The table below lists the Young's modulus, longitudinal speed of sound and mean nearest-neighbour distance of 13 crystals of space group I-4m2, all calculated with PBEsol in VASP.

```
crystal     Young's modulus (GPa)  longitudinal speed of sound (km/s)  mean nearest-neighbour distance (Å)
Hg3Te2Se                     37.5                                2.82                                 2.75
TiAl2Ir                     188.7                                5.68                                 2.73
SrCuPdGe2                    95.0                                4.35                                 2.65
Al8Sb4As3P                   85.9                                5.28                                 2.51
Ga3SbAs2                     91.5                                4.50                                 2.50
In2CuSbS2                    53.3                                4.02                                 2.48
Al2AgAsSe2                   60.8                                4.54                                 2.46
Al2GaAsP2                   114.7                                6.44                                 2.38
Zn2CdS3                      71.6                                4.91                                 2.36
YGa2N3                       95.8                                5.93                                 2.02
HfGeO4                      163.4                                6.13                                 1.93
Y2VAsO8                     142.6                                6.78                                 1.81
Lu2VAsO8                    156.1                                5.84                                 1.80
```

Of all the crystals in the table, Hg3Te2Se has the largest mean nearest-neighbour distance at 2.75 Å, while Lu2VAsO8 has the smallest mean nearest-neighbour distance at 1.80 Å. On the whole, crystals with a larger mean nearest-neighbour distance have a lower longitudinal speed of sound, though not every pair follows this. Not all crystals follow this pattern. The mean nearest-neighbour distance is larger for TiAl2Ir (2.73 Å) than for In2CuSbS2 (2.48 Å), whereas the longitudinal speed of sound of TiAl2Ir (5.68 km/s) is higher than that of In2CuSbS2 (4.02 km/s). Hg3Te2Se and TiAl2Ir have nearly the same mean nearest-neighbour distance (2.75 Å and 2.73 Å), but their longitudinal speed of sound differs clearly (2.82 km/s against 5.68 km/s).